Calculated values: maximum lasting d-shell moment and Sommerfeld coefficient of crystals of three elements

The table lists the calculated maximum lasting d-shell moment and Sommerfeld coefficient of 10 crystals of three elements, obtained with PBEsol+DMFT in w2dynamics. All crystal structures were relaxed beforehand with r2SCAN+D3(BJ). The DMFT results are for the paramagnetic state at 600 K.

| crystal | structure | max. lasting moment of a d shell (μB) | Sommerfeld coefficient γ (mJ/(K²·mol of atoms)) |
|---|---|---|---|
| VS6N2 | R3 | 0.155 | 1.41 |
| TaNbS4 | P-3m1 | 0.243 | 2.19 |
| TaNbS4 | C2/m | 0.240 | 1.84 |
| Nb2SO3 | Pm | 0.141 | 1.19 |
| Nb2S3O | Pm | 0.190 | 1.47 |
| HfNb2Te6 | P-31m | 0.252 | 1.72 |
| NbSnS4 | P2/m | 0.226 | 1.50 |
| NbSn3S8 | P-3m1 | 0.379 | 1.51 |
| TaNbS4 | Pm | 0.254 | 1.80 |
| Nb2WS6 | P-6m2 | 0.225 | 1.65 |

TaNbS4 (P-3m1) has the largest Sommerfeld coefficient in the table (2.19 mJ/(K²·mol of atoms)), and Nb2SO3 has the smallest Sommerfeld coefficient (1.19 mJ/(K²·mol of atoms)). The crystals with a larger Sommerfeld coefficient mostly also have a larger maximum lasting d-shell moment.

Against this tendency, TaNbS4 (C2/m) has a larger Sommerfeld coefficient than NbSn3S8 (1.84 mJ/(K²·mol of atoms) and 1.51 mJ/(K²·mol of atoms)) and still a smaller maximum lasting d-shell moment (0.240 μB and 0.379 μB). A pair with similar Sommerfeld coefficient but clearly different maximum lasting d-shell moment is NbSnS4 (1.50 mJ/(K²·mol of atoms), 0.226 μB) and NbSn3S8 (1.51 mJ/(K²·mol of atoms), 0.379 μB). Averaged over the 3 crystals that contain tantalum, the Sommerfeld coefficient is 1.94 mJ/(K²·mol of atoms). The remaining crystals average 1.49 mJ/(K²·mol of atoms).